The values in the following table are the density and volume per atom of 9 crystals of space group Pm that contain sulfur. I obtained them from PBE+D3(BJ) calculations carried out in VASP.

| crystal | density (g/cm³) | volume per atom (Å³) |
|---|---|---|
| Re2W2TeSe3S4 | 9.0 | 18.96 |
| HfPt3Se7S | 8.8 | 21.14 |
| ReMoSe2S2 | 7.6 | 18.27 |
| NbMo3Te3Se2S3 | 6.8 | 20.76 |
| V2W2SeS7 | 6.2 | 17.23 |
| Sn4Te3SeS4 | 5.4 | 27.23 |
| Sn4Se3S5 | 5.1 | 23.79 |
| V2Mo2SeS7 | 4.8 | 17.15 |
| Ti4TeS7 | 3.9 | 19.36 |

The density does not follow the volume per atom in any clear way here. Density is the ratio of mean atomic mass to volume per atom. In units of u and Å³, this ratio times 1.6605 is the density in g/cm³. I find the largest volume per atom for Sn4Te3SeS4 and the smallest for V2Mo2SeS7, at 27.23 Å³ and 17.15 Å³ respectively.